Listed are 11 crystals that contain magnesium together with their mean nearest-neighbour distance and formation energy. The values were calculated in SIESTA with vdW-DF-C09.

| crystal | structure | mean nearest-neighbour distance (Å) | formation energy (eV/atom) |
|---|---|---|---|
| Mg3Bi2 | P-3m1 | 2.98 | −0.2355 |
| Mg3Sb2 | P-3m1 | 2.89 | −0.3838 |
| MgZn2Te3 | I-4m2 | 2.70 | −0.4349 |
| Mg2Zn2CdSe5 | Imm2 | 2.54 | −0.8511 |
| MgCdSe2 | R3m | 2.59 | −0.8861 |
| Sr2MgWSe6 | I4/m | 2.65 | −1.1068 |
| MgSiN2 | R3m | 1.80 | −1.1289 |
| MgCd2Cl6 | P-31m | 2.56 | −1.6482 |
| MgSnO2 | P4mm | 2.07 | −1.9729 |
| MgZn2O3 | P3m1 | 1.98 | −2.0241 |
| Mg3VO4 | Pm-3m | 2.12 | −2.6762 |

- Taken as a whole, the data suggest that a larger mean nearest-neighbour distance is usually accompanied by a higher formation energy.
- Mg3VO4 and MgSiN2 illustrate that the relation is not strict: Mg3VO4 has the larger mean nearest-neighbour distance of the two (2.12 Å against 1.80 Å), yet the lower formation energy (−2.6762 eV/atom against −1.1289 eV/atom).
- A further exception is Sr2MgWSe6, whose mean nearest-neighbour distance is larger than that of Mg2Zn2CdSe5 (2.65 Å against 2.54 Å), yet whose formation energy, at −1.1068 eV/atom, is lower than the −0.8511 eV/atom found for Mg2Zn2CdSe5.
- The largest mean nearest-neighbour distance in the table belongs to Mg3Bi2 (2.98 Å), the smallest to MgSiN2 (1.80 Å).